For 7 crystals of space group P2_1/c, the mean nearest-neighbour distance, formation energy and band gap were calculated in the unnamed code at the PBE+D3(BJ) level and are listed below.

```
crystal  mean nearest-neighbour distance (Å)  formation energy (eV/atom)  band gap (eV)
AsPS3                                   2.17                       -0.23          1.599
HfO2                                    2.08                       -3.53          4.041
As2O3                                   1.81                       -1.19          3.804
NbCoTe2                                 2.54                       -0.37          0.000
HfSe2                                   2.67                       -1.22          0.522
NbCl5                                   2.29                       -1.33          2.107
AsCl5                                   2.20                       -0.55          1.369
```

Of all entries, HfSe2 has the largest mean nearest-neighbour distance at 2.67 Å, while As2O3 has the smallest at 1.81 Å. Mean nearest-neighbour distance and band gap tend to move in opposite directions here, with some exceptions. Against the tendency, HfO2 shows a larger mean nearest-neighbour distance than As2O3 (2.08 Å vs. 1.81 Å), while its band gap is larger (4.041 eV vs. 3.804 eV).